The 6 crystals of space group Pmm2 that contain nitrogen in the table come with their minimum direct gap and effective electron mass. These are PBEsol results from VASP 6.6.1.

```
crystal     minimum direct gap (eV)  electron mass (mₑ)
Sc2AlInN4                       1.4                 0.5
Ga3AlN4                         2.2                 0.2
Sc3Al2GaN6                      0.8                 0.3
Sc3Al2InN6                      0.9                 0.4
TaNb3N4                         0.6                 0.5
Sc3InN4                         1.4                 0.8
```

We see no clear pattern between effective electron mass and minimum direct gap in this set. The largest minimum direct gap in the table belongs to Ga3AlN4, at 2.2 eV. The smallest belongs to TaNb3N4, at 0.6 eV.